### Calculated Poisson's ratio, density and elastic constant C12 for crystals that contain gallium

This memo covers 9 crystals that contain gallium. For each one the table gives the Poisson's ratio, density and elastic constant C12, calculated with PBE in GPAW 26.7.0.

```
crystal     structure  Poisson's ratio  density (g/cm³)  C12 (GPa)
Ga2Co          P4/mmm             0.29              7.5         45
NbGaC2         P6_3mc             0.33              5.6        125
NaGa2Cd       Heusler             0.41              5.4         33
GaSb      zinc blende             0.24              5.3         32
SrGa3      Cu3Au type             0.22              5.3         24
Ga2InAs3       P6_3mc             0.26              5.1         38
BaAlGa          P-6m2             0.22              4.2         27
Sc3GaGe         Pm-3m             0.24              3.7          3
GaB2P3           P3m1             0.21              3.5         48
```

Sorting the table by Poisson's ratio puts most crystals in a similar order by density, so a higher Poisson's ratio usually means a higher density. One exception is NaGa2Cd: its Poisson's ratio is higher than that of Ga2Co (0.41 against 0.29), yet its density is lower (5.4 g/cm³ against 7.5 g/cm³).